## Calculated band gaps for crystals that contain nitrogen

We calculate the band gaps of 11 crystals that contain nitrogen with PBE+D2, running ABINIT 10.8.3, and collect the results in this table. We take the crystal structures from relaxations carried out with PBEsol. The mean atomic mass does not come from the calculations. It follows directly from the formula.

```
crystal	structure	mean atomic mass (u)	band gap (eV)
BN	wurtzite	12.41	5.255
MgSiN2	Pna2_1	20.10	4.142
Si3N4	I-43d	20.04	4.142
ZnSiN2	Pna2_1	30.37	3.467
Si3N4	Fd-3m	20.04	3.443
Si3Ge3N8	C2	29.59	2.977
AlGa2N3	P6_3mc	34.74	2.567
Ge3N4	Fd-3m	39.13	2.265
Si2GeN4	Imma	26.40	1.980
Ge2SiN4	spinel	32.77	1.784
CaMg2CdI2N2	Cmm2	60.36	1.121
```

Crystals with a larger band gap mostly have a lower mean atomic mass. The tendency does not hold for ZnSiN2 and Si2GeN4. Although ZnSiN2 has a larger band gap (3.467 eV, against 1.980 eV for Si2GeN4), its mean atomic mass of 30.37 u is higher than the 26.40 u of Si2GeN4. The 4 crystals that contain germanium have a mean band gap of 2.252 eV. The others average 3.448 eV. The band gap ranges from 1.121 eV for CaMg2CdI2N2 to 5.255 eV for BN.